Change in volume per atom and distance to the site's neighbours of point defects in crystals that contain indium

Each row is one of 10 point defects in crystals that contain indium, with its calculated change in volume per atom and distance to the site's neighbours. The method was MACE-MPA-0+D3(BJ), and the program was MACE.

| crystal | crystal structure | defect | change in volume (%) | mean distance to neighbours (Å) |
|---|---|---|---|---|
| Al3Ga2InN6 | P3m1 | 25% Si | −0.73 | 1.85 |
| In2O3 | R-3c | Ge-doped, cell of 30 atoms | −2.16 | 1.99 |
| AlGaIn2O6 | R3 | Zr-doped, cell of 40 atoms | 3.00 | 2.11 |
| InCuO2 | R-3m | Sc-doped, cell of 28 atoms | −1.20 | 2.14 |
| AlInO3 | R32 | Cd-doped, cell of 40 atoms | 0.65 | 2.30 |
| AlIn2As2P | Cm | 16.7% Fe | −0.77 | 2.37 |
| GaInSe2 | R3m | Si-doped, cell of 28 atoms | −0.80 | 2.44 |
| InTe | P6_3/mmc | P-doped, cell of 32 atoms | −1.01 | 2.53 |
| In5AsP2N2 | I-4m2 | 10% Sn | −0.04 | 2.53 |
| ZnIn2S4 | R3m | 12.5% Sn | 0.60 | 2.69 |

Distance to the site's neighbours and change in volume per atom show no clear relation in this table. Compare Zr-doped AlGaIn2O6 (distance to the site's neighbours 2.11 Å, change in volume per atom 3.00 %) with Sc-doped InCuO2 (distance to the site's neighbours 2.14 Å, change in volume per atom −1.20 %). The distance to the site's neighbours is nearly equal, the change in volume per atom is not. Of the crystals, 4 contain aluminium. Their mean change in volume per atom is 0.54 %, against −0.77 % for the others. The change in volume per atom ranges from −2.16 % for Ge-doped In2O3 to 3.00 % for Zr-doped AlGaIn2O6.